Listed here are 7 fluorine-doped crystals that contain oxygen together with their maximum gap near the Fermi level and substitution energy. All values were obtained from PBE calculations carried out in VASP 6.6.1.

```
crystal	crystal structure	defect	max. gap near the Fermi level (eV)	substitution energy (eV)
W3MoO12	Amm2	F-doped, cell of 32 atoms	0.5	-1.1
GaInO3	Cm	F-doped, cell of 30 atoms	0.9	-0.3
Ba2HfTiO6	Amm2	F-doped, cell of 40 atoms	2.4	-0.1
ZrHf2TiO8	Pmm2	F-doped, cell of 24 atoms	3.4	0.7
Mg4Zn3O7	C2/m	F-doped, cell of 42 atoms	1.8	0.8
YTaO4	P2/c	F-doped, cell of 24 atoms	3.9	1.5
ZrHfO4	P-4m2	F-doped, cell of 24 atoms	4.2	1.8
```

Among these crystals, F-doped ZrHfO4 shows the highest substitution energy (1.8 eV), while F-doped W3MoO12 shows the lowest (-1.1 eV). In most cases, a crystal with a higher substitution energy than another also has the larger maximum gap near the Fermi level of the two. Compared with F-doped Ba2HfTiO6, F-doped Mg4Zn3O7 has a higher substitution energy (0.8 eV versus -0.1 eV) but a smaller maximum gap near the Fermi level (1.8 eV versus 2.4 eV), contrary to the general pattern.